For this table we took 7 crystals that contain gallium and ran PBEsol calculations in Elk 10.4.9 to get their minimum direct gaps. Before any of this, the crystal structures had been relaxed with r2SCAN. The mean atomic mass column came from the formulas, not from the calculations.

| crystal | structure | mean atomic mass (u) | minimum direct gap (eV) |
|---|---|---|---|
| GaIn3P4 | Amm2 | 67.3 | 0.49 |
| Ga2BSbAs2 | P3m1 | 70.3 | 0.69 |
| Ga3As2P | I-4m2 | 65.0 | 0.80 |
| AlGa2As3 | I-4m2 | 65.2 | 0.82 |
| AgGaS2 | P3m1 | 60.4 | 1.07 |
| Ga2InP3 | I-4m2 | 57.9 | 1.08 |
| Sc5GaN6 | P-6m2 | 31.5 | 1.52 |

There was a rough trend the other way round: a higher mean atomic mass tended to come with a smaller minimum direct gap. One exception was Ga2BSbAs2 against GaIn3P4. Ga2BSbAs2 had the higher mean atomic mass (70.3 u against 67.3 u), yet its minimum direct gap was larger, 0.69 eV against 0.49 eV.